Surface energy and work function across films with (11-20) faces that contain molybdenum, calculated values

I ran PBE calculations in GPAW for 13 films with (11-20) faces that contain molybdenum and collected their surface energy and work function in the table below.

```
crystal          crystal structure   film  surface energy (J/m²)  work function (eV)
MoSi3C4(11-20)                P3m1  4.7 Å                   2.24                4.84
MoB2(11-20)                   R-3m  6.0 Å                   2.98                4.78
TaWMo(11-20)                  P3m1  9.1 Å                   2.88                4.59
Nb3W2Mo(11-20)                P3m1  9.1 Å                   2.62                4.48
WMo2(11-20)                  P-3m1  4.5 Å                   2.83                4.44
TaNbMo3(11-20)                 R3m  4.5 Å                   2.67                4.42
MoN(11-20)                 WC type  8.6 Å                   1.86                4.33
WMoSb2(11-20)                P-6m2  7.1 Å                   0.81                4.31
TaW2MoN4(11-20)               P3m1  7.2 Å                   2.53                4.31
MoC(11-20)                 WC type  8.7 Å                   3.35                4.24
WMoC(11-20)                    R3m  7.5 Å                   3.25                4.13
NbMoN2(11-20)                P-6m2  8.9 Å                   1.61                4.13
HfMoC(11-20)                  P3m1  7.8 Å                   2.67                3.40
```

There is no consistent pattern linking work function to surface energy among these entries.